**Effective electron mass, ionisation energy, layer spacing and minimum direct gap for sheets that contain oxygen**

The table lists the effective electron mass, ionisation energy, layer spacing and minimum direct gap of 6 sheets that contain oxygen. All values were calculated with r2SCAN+rVV10 in VASP.

| crystal | form | electron mass (mₑ) | ionisation energy (eV) | layer spacing (Å) | minimum direct gap (eV) |
|---|---|---|---|---|---|
| B2O3 | 2 layers | 0.603 | 7.503 | 3.010 | 6.328 |
| GeO | 5 layers | 0.315 | 5.045 | 4.310 | 1.597 |
| CdH2O2 | 2 layers | 0.355 | 4.551 | 4.583 | 2.563 |
| Hg2MoO4 | 2 layers | 0.442 | 7.079 | 5.874 | 2.441 |
| Tl2O | 2 layers | 0.158 | 4.971 | 6.453 | 1.057 |
| HfSnO3 | 2 layers | 0.872 | 5.244 | 6.830 | 3.665 |

A higher ionisation energy usually goes with a larger effective electron mass in this table. B2O3 goes against this. Its ionisation energy is higher than that of HfSnO3 (7.503 eV against 5.244 eV). Yet its effective electron mass is smaller (0.603 mₑ against 0.872 mₑ). The ionisation energy spans from 4.551 eV for CdH2O2 to 7.503 eV for B2O3.